**Table of ionisation energy and minimum direct gap for films that contain magnesium**

The table below lists the ionisation energy and minimum direct gap of 9 films that contain magnesium, all calculated with PBE+D3(BJ) in SIESTA. The geometries used here come from an earlier relaxation with PBE.

```
crystal	crystal structure	film	ionisation energy (eV)	minimum direct gap (eV)
MgGeO3(001)	C2/c	10.3 Å	6.5	2.12
Mg5Se2S3(11-20)	R3m	8.2 Å	6.2	3.13
MgZnSe2(10-10)	P6_3mc	7.2 Å	6.0	2.04
Mg2ZnCdO4(11-20)	R3m	7.8 Å	5.7	1.36
MgAlInO4(11-20)	R3m	8.3 Å	5.6	1.78
MgZnO2(100)	Pmn2_1	5.0 Å	5.5	2.34
MgHgTeSe(11-20)	R3m	9.0 Å	5.4	1.64
Mg3ZnO4(11-20)	R-3m	7.6 Å	4.3	1.32
SrMg2N2(11-20)	P-3m1	7.3 Å	2.8	0.65
```

The ionisation energy and the minimum direct gap go roughly together in this table, in that a higher ionisation energy usually comes with a larger minimum direct gap. This does not hold for MgZnSe2(10-10) and MgZnO2(100). The ionisation energy of MgZnSe2(10-10) is higher (6.0 eV against 5.5 eV), but its minimum direct gap of 2.04 eV is smaller than the 2.34 eV of MgZnO2(100). Of all the entries, MgGeO3(001) comes out with the highest ionisation energy (6.5 eV) and SrMg2N2(11-20) with the lowest ionisation energy (2.8 eV).